We calculated the formation energy, shear modulus and mean nearest-neighbour distance of 8 crystals that contain arsenic with PET-OMat-S, using UPET 0.3.1, and collected the results in this table. The mean atomic mass column comes straight from the chemical formula, not from the calculations.

```
crystal              mean atomic mass (u)  formation energy (eV/atom)  shear modulus (GPa)  mean nearest-neighbour distance (Å)
Sc3B5As7P (Pm)                       46.5                       -0.20                35.90                                2.143
K2NiAs2 (Cmcm)                       57.3                       -0.39                12.09                                2.769
Co6AsP (C2)                          57.4                       -0.18                52.11                                2.258
AlGaIn4As2P4 (C222)                  69.1                       -0.30                32.85                                2.513
AlGa5In2As8 (Cm)                     75.3                       -0.31                32.45                                2.510
Cs7K5In2As6 (Pm)                     90.3                       -0.39                 4.55                                3.169
BaPd2AsP (P4mm)                      91.2                       -0.77                25.94                                2.671
TaAlAs (C2)                          94.3                       -0.24                76.13                                2.646
```

Among these, TaAlAs has the highest shear modulus (76.13 GPa) and Cs7K5In2As6 has the lowest shear modulus (4.55 GPa). Crystals with a higher formation energy tend to have a higher shear modulus as well.

Cs7K5In2As6 doesn't follow this tendency: its formation energy is higher than that of BaPd2AsP (-0.39 eV/atom against -0.77 eV/atom), yet its shear modulus is lower (4.55 GPa against 25.94 GPa). For the 3 crystals that contain aluminium, the mean shear modulus comes to 47.14 GPa. The remaining crystals average 26.12 GPa.